Results for crystals of space group P3m1: elastic constant C11, bulk modulus, volume per atom and density

Scope: 15 crystals of space group P3m1. Quantities: elastic constant C11, bulk modulus, volume per atom and density. Method: PET-MAD-S 1.6+D3(BJ), run in UPET 0.3.1.

```
crystal     C11 (GPa)  bulk modulus (GPa)  volume per atom (Å³)  density (g/cm³)
Al4Te2SeS       85.51                  28                  27.0             3.65
In4TeSe2S       66.69                  29                  29.8             5.40
Ga4Te2SeS       86.56                  30                  26.5             5.06
Bi5SbTe6        60.39                  31                  34.3             7.79
ZnCdAsI         76.97                  34                  28.8             5.46
GaInS2          95.53                  36                  23.7             4.35
Sn4Se3S5       118.95                  38                  24.1             5.01
ZrSn3Se4S4     117.31                  38                  24.4             5.06
Sn4SeS7        127.34                  40                  23.3             4.63
ZrHfTi2S8      139.54                  41                  20.8             4.14
AlGaInSb3       84.05                  48                  30.6             5.22
In3As2P        100.68                  61                  27.1             5.37
Zn3BeS4        132.25                  82                  18.0             3.84
GaAlP2         154.49                  83                  20.1             3.27
YAlGaN3        400.45                 216                  10.6             5.96
```

Most crystals with a larger volume per atom show a lower elastic constant C11. Compare ZrSn3Se4S4 and GaInS2. The volume per atom is 24.4 Å³ for ZrSn3Se4S4 and 23.7 Å³ for GaInS2, and the elastic constant C11 is 117.31 GPa for ZrSn3Se4S4 and 95.53 GPa for GaInS2. The crystal with the larger volume per atom thus has the higher elastic constant C11, against the tendency. Another deviation occurs between In3As2P and Ga4Te2SeS. The volume per atom is larger for In3As2P (27.1 Å³) than for Ga4Te2SeS (26.5 Å³), whereas the elastic constant C11 is higher for In3As2P (100.68 GPa) than for Ga4Te2SeS (86.56 GPa). The 4 crystals that contain aluminium have a mean elastic constant C11 of 181.12 GPa. The others average 102.02 GPa. YAlGaN3 has the highest elastic constant C11 in the table, 400.45 GPa, and Bi5SbTe6 the lowest, 60.39 GPa.